Computed surface energy, band gap and work function for a set of films that contain tellurium

Listed below are 7 films that contain tellurium and their surface energy, band gap and work function, each computed in Quantum ESPRESSO 7.5 with PBEsol.

| crystal | crystal structure | film | surface energy (J/m²) | band gap (eV) | work function (eV) |
|---|---|---|---|---|---|
| TeSe(110) | P4/mmm | 17.2 Å | 0.25 | 0.000 | 4.68 |
| Na2LiTe3(100) | Cmcm | 14.1 Å | 0.30 | 0.000 | 3.78 |
| Bi4Te2Se(11-20) | R-3m | 6.6 Å | 0.48 | 0.000 | 4.32 |
| CrPtTe2(11-20) | P-3m1 | 8.4 Å | 0.55 | 0.000 | 4.64 |
| PdTe2(10-10) | CdI2 type | 14.0 Å | 0.58 | 0.000 | 4.81 |
| MnNiTe2(11-20) | R-3m | 5.7 Å | 0.67 | 0.000 | 4.26 |
| KMo3Te3(0001) | P6_3/m | 6.8 Å | 0.84 | 0.000 | 4.19 |

The surface energies range from 0.25 J/m² for TeSe(110) to 0.84 J/m² for KMo3Te3(0001). No tendency linking the surface energy to the work function could be identified from these data.